**Calculated lattice parameter c, volume per atom and density of crystals of space group I-4**

The table below lists the lattice parameter c, volume per atom and density of 6 crystals of space group I-4. All values were calculated with BEEF-vdW in VASP 6.6.1.

| crystal | c (Å) | volume per atom (Å³) | density (g/cm³) |
|---|---|---|---|
| HfTiGe2O8 | 10.58 | 10.3 | 6.7 |
| ZrHfGe2O8 | 10.70 | 10.7 | 7.0 |
| Hg2GeSnP4 | 11.44 | 25.2 | 5.9 |
| ZnCuAgSnS4 | 11.49 | 22.4 | 4.5 |
| InTlAg2S4 | 11.72 | 26.6 | 5.2 |
| AlAgSnTe4 | 12.02 | 35.4 | 5.1 |

In most cases, a larger lattice parameter c goes together with a larger volume per atom. The trend does not hold for ZnCuAgSnS4 and Hg2GeSnP4. Although ZnCuAgSnS4 has the larger lattice parameter c of the two (11.49 Å against 11.44 Å), its volume per atom is smaller than that of Hg2GeSnP4 (22.4 Å³ against 25.2 Å³). If the table is split into the 3 crystals that contain germanium and the others, the mean lattice parameter c is 10.91 Å for the first group and 11.74 Å for the second.